For 11 crystals that contain magnesium I calculated the band gaps with PBE+D3, using GPAW 26.7.0. The results are in the table. I did not relax the structures with the method used for these numbers. They were relaxed with PBEsol first. I did not calculate the mean atomic mass. It is fixed by the formula of each crystal.

| crystal | structure | mean atomic mass (u) | band gap (eV) |
|---|---|---|---|
| MgTe2 | Pa-3 | 93.2 | 1.043 |
| Mg2ZnHgSe4 | Cm | 78.8 | 1.083 |
| Mg2ZnHgSe4 | P4mm | 78.8 | 0.000 |
| Mg3H2Cl4 | I4/mmm | 24.1 | 3.823 |
| Mg2ZnHgO4 | P4mm | 47.3 | 0.000 |
| Mg2ZnAl2Si3N8 | Pm | 22.8 | 2.168 |
| Mg3Al2Si3N8 | Pm | 20.2 | 2.722 |
| MgPb | C2/m | 115.8 | 0.000 |
| Mg2ZnHgS4 | P4mm | 55.4 | 0.000 |
| Mg4PNCl2 | I-4m2 | 26.6 | 1.645 |
| MgCdSe2 | Pmn2_1 | 73.7 | 1.451 |

Taking only the 4 crystals that contain mercury, I get a mean band gap of 0.271 eV, against 1.836 eV for all other entries. On the whole, the mean atomic mass is lower where the band gap is larger. One pair that does not fit is Mg2ZnHgSe4 (Cm) (band gap 1.083 eV, mean atomic mass 78.8 u) and Mg2ZnHgO4 (band gap 0.000 eV, mean atomic mass 47.3 u). The band gap of Mg2ZnHgSe4 (Cm) is larger, and still its mean atomic mass is higher. The band gaps are PBE+D3 values, and these are usually smaller than measured ones.